### Crystals of space group Pm-3m: shear modulus, mean nearest-neighbour distance and elastic constant C44

The table below lists the shear modulus, mean nearest-neighbour distance and elastic constant C44 of 13 crystals of space group Pm-3m, all calculated with r2SCAN in the unnamed code.

```
crystal   shear modulus (GPa)  mean nearest-neighbour distance (Å)  C44 (GPa)
VO                     167.73                                1.946     128.05
WO                     118.87                                2.058      85.94
TaO                    178.91                                2.104     145.85
NbO                    159.12                                2.109     124.90
ZrHf3N4                164.35                                2.270     127.66
Hf3NbC4                207.11                                2.298     197.73
Ca3TaO4                 87.03                                2.324      72.06
Sc3AgN                  25.02                                2.393      55.78
Y3CdN                   64.91                                2.611      66.29
La3InN                  45.26                                2.782      43.47
Sr3SnO                  39.69                                2.786      42.19
La3YN                   28.52                                2.837      34.51
Na3TlTe3                 6.61                                3.130       2.51
```

Sorting the table by shear modulus shows the elastic constant C44 mostly rising with it, so crystals with a higher shear modulus usually have a higher elastic constant C44. One exception to this is Sr3SnO, which has a higher shear modulus than Sc3AgN (39.69 GPa against 25.02 GPa), yet its elastic constant C44 of 42.19 GPa is lower than the 55.78 GPa of Sc3AgN. Moving down the group in the series VO 167.73 GPa, NbO 159.12 GPa, TaO 178.91 GPa, the shear modulus does not change monotonically. Hf3NbC4 shows the highest shear modulus in this set, 207.11 GPa, and Na3TlTe3 the lowest, 6.61 GPa.